Computed distance to the site's neighbours, maximum atomic spin moment and density of states near the Fermi level across palladium-doped crystals that contain nickel

The table lists the distance to the site's neighbours, maximum atomic spin moment and density of states near the Fermi level of 9 palladium-doped crystals that contain nickel, calculated with PBEsol in the unnamed plane-wave code.

| crystal | crystal structure | defect | mean distance to neighbours (Å) | max. spin moment of an atom (μB) | DOS within 0.4 eV of the Fermi level (states/eV per atom) |
|---|---|---|---|---|---|
| SrNi4O8 | R-3m | Pd-doped, cell of 26 atoms | 1.97 | 0.779 | 0.476 |
| CaNi4O8 | R-3m | Pd-doped, cell of 26 atoms | 1.98 | 1.384 | 0.499 |
| Al2Ni3 | P4/mmm | Pd-doped, cell of 40 atoms | 2.65 | 0.127 | 0.654 |
| MnNi | CsCl type | Pd-doped, cell of 32 atoms | 2.56 | 3.451 | 0.788 |
| CoNiCu4 | R-3m | Pd-doped, cell of 24 atoms | 2.47 | 1.477 | 1.021 |
| Fe3Ni13 | P-6m2 | Pd-doped, cell of 48 atoms | 2.52 | 2.845 | 1.029 |
| FeCo4Ni4 | I4/mmm | Pd-doped, cell of 27 atoms | 2.51 | 2.636 | 1.093 |
| MnFe3Ni2Pt2 | Pmmm | Pd-doped, cell of 32 atoms | 2.60 | 2.999 | 1.103 |
| MnNi3 | Cu3Au type | Pd-doped, cell of 32 atoms | 2.54 | 3.112 | 1.143 |

The highest density of states near the Fermi level in the table belongs to Pd-doped MnNi3 (1.143 states/eV per atom), the lowest to Pd-doped SrNi4O8 (0.476 states/eV per atom). As a tendency, the density of states near the Fermi level grows with the maximum atomic spin moment across these crystals. The tendency does not hold for Pd-doped MnNi and Pd-doped FeCo4Ni4. With 3.451 μB against 2.636 μB, Pd-doped MnNi leads in maximum atomic spin moment, while its density of states near the Fermi level of 0.788 states/eV per atom is lower than the 1.093 states/eV per atom of Pd-doped FeCo4Ni4. Averaged over the 3 crystals that contain iron, the density of states near the Fermi level is 1.075 states/eV per atom, compared with 0.763 states/eV per atom for the rest.